Computed formation energy, mean nearest-neighbour distance and maximum zone-centre phonon frequency without LO shift for a set of crystals of space group Pmmm

For 9 crystals of space group Pmmm, the formation energy, mean nearest-neighbour distance and maximum zone-centre phonon frequency without LO shift were calculated with PBEsol using SIESTA 5.4.2, and the results are collected in the following table. The mean atomic mass listed in the table is obtained from the formula, not from the calculations.

| crystal | formation energy (eV/atom) | mean nearest-neighbour distance (Å) | mean atomic mass (u) | max. phonon at Γ, no LO shift (cm⁻¹) |
|---|---|---|---|---|
| FeCoNiPd | -0.0028 | 2.526 | 70.0 | 264.7 |
| MnFeNiPd | 0.0377 | 2.574 | 69.0 | 289.8 |
| TiNbAl2 | -0.3607 | 2.793 | 48.7 | 321.4 |
| LiLaPbP2 | -0.7464 | 2.695 | 83.0 | 373.8 |
| Ti3VSi2Ge2 | -0.4722 | 2.573 | 49.5 | 394.8 |
| LiAlPbP2 | -0.0077 | 2.556 | 60.6 | 434.8 |
| SrCuSO | -1.2937 | 2.317 | 49.8 | 443.8 |
| KNaNbBiO6 | -1.8203 | 2.172 | 46.0 | 746.0 |
| ScNbH2 | -0.4335 | 1.934 | 35.0 | 1452.2 |

At 1452.2 cm⁻¹, the maximum zone-centre phonon frequency without LO shift of ScNbH2 is highest among these crystals, and at 264.7 cm⁻¹, that of FeCoNiPd is lowest. The maximum zone-centre phonon frequency without LO shift and the mean atomic mass broadly move in opposite directions. Where the maximum zone-centre phonon frequency without LO shift is higher, the mean atomic mass is usually lower. The trend does not hold for every pair. For LiAlPbP2 the maximum zone-centre phonon frequency without LO shift is 434.8 cm⁻¹, higher than the 321.4 cm⁻¹ of TiNbAl2, but the mean atomic mass of LiAlPbP2 is 60.6 u, which is higher than the 48.7 u found for TiNbAl2. Separating the table into the 3 crystals that contain niobium and the rest gives mean values of the maximum zone-centre phonon frequency without LO shift of 839.9 cm⁻¹ and 366.9 cm⁻¹ respectively.

Calculations of this kind do not show whether all of these crystals can actually be made, and some of them exist only on paper.